We compute the lattice parameter a, density and minimum direct gap of 14 crystals of space group P3m1 with r2SCAN+D4, using the unnamed code, and collect the results in the table. The formula alone fixes the mean atomic mass, so the calculations do not affect it.

```
crystal      a (Å)  density (g/cm³)  mean atomic mass (u)  minimum direct gap (eV)
InAlN2       3.300             5.50                  42.5                    1.416
Ga3InSe4     3.820             5.14                  80.0                    1.174
GaAlP2       3.841             3.26                  39.7                    2.095
Zn4SeS3      3.842             4.51                  54.6                    2.184
Zn3In2S6     3.862             4.38                  56.2                    0.325
Ga3InTeSe3   3.892             5.23                  86.1                    0.279
Ga2AsP       3.901             4.80                  61.3                    1.224
Al2AsP       3.923             3.09                  40.0                    2.410
GaAlAs2      3.986             4.53                  61.6                    1.265
AlIn2AsP2    4.103             4.44                  65.6                    1.169
NaInBr4      4.156             4.59                  76.2                    0.167
BeCd5Te4Se2  4.396             5.61                 103.3                    0.738
ZnCdTe2      4.439             5.71                 108.2                    1.295
MgCd5Te4Se2  4.508             5.36                 104.6                    0.931
```

Of all entries, MgCd5Te4Se2 has the largest lattice parameter a, at 4.508 Å, and InAlN2 has the smallest, at 3.300 Å. Crystals with a higher mean atomic mass mostly have a larger lattice parameter a as well. An exception is Ga3InSe4, whose mean atomic mass of 80.0 u is higher than that of Al2AsP (40.0 u), while its lattice parameter a, 3.820 Å, is smaller than that of Al2AsP, 3.923 Å.